The volume per atom, effective electron mass and band gap shown here for 11 crystals of two elements are calculated values. The unnamed code was used, with HSE06 as the method.

```json
[
  {"crystal": "CdSe", "structure": "wurtzite", "volume per atom (Å³)": 29.01, "electron mass (mₑ)": 0.11, "band gap (eV)": 1.5},
  {"crystal": "ZnTe", "structure": "zinc blende", "volume per atom (Å³)": 29.01, "electron mass (mₑ)": 0.11, "band gap (eV)": 2.2},
  {"crystal": "ZnSe", "structure": "P6_3mc", "volume per atom (Å³)": 23.16, "electron mass (mₑ)": 0.13, "band gap (eV)": 2.3},
  {"crystal": "PbTe", "structure": "rock salt", "volume per atom (Å³)": 34.61, "electron mass (mₑ)": 0.14, "band gap (eV)": 1.2},
  {"crystal": "CdS", "structure": "zinc blende", "volume per atom (Å³)": 25.49, "electron mass (mₑ)": 0.17, "band gap (eV)": 2.1},
  {"crystal": "ZnS", "structure": "P6_3mc", "volume per atom (Å³)": 19.96, "electron mass (mₑ)": 0.20, "band gap (eV)": 3.3},
  {"crystal": "AlN", "structure": "wurtzite", "volume per atom (Å³)": 10.37, "electron mass (mₑ)": 0.30, "band gap (eV)": 5.6},
  {"crystal": "BeTe", "structure": "zinc blende", "volume per atom (Å³)": 22.30, "electron mass (mₑ)": 0.34, "band gap (eV)": 2.7},
  {"crystal": "HfSe2", "structure": "P4_2/nmc", "volume per atom (Å³)": 23.60, "electron mass (mₑ)": 0.42, "band gap (eV)": 0.8},
  {"crystal": "HfS2", "structure": "P4_2/nmc", "volume per atom (Å³)": 20.30, "electron mass (mₑ)": 0.44, "band gap (eV)": 1.5},
  {"crystal": "Cu2O", "structure": "Pn-3m", "volume per atom (Å³)": 13.08, "electron mass (mₑ)": 0.84, "band gap (eV)": 2.0}
]
```

- When the crystals are compared by volume per atom, those with the larger values are mostly found to have a smaller effective electron mass.
- This does not hold for every pair. HfSe2 has a larger volume per atom than ZnS (23.60 Å³ against 19.96 Å³), but a larger effective electron mass (0.42 mₑ against 0.20 mₑ).
- The 3 crystals that contain zinc have a mean effective electron mass of 0.15 mₑ, the others one of 0.34 mₑ.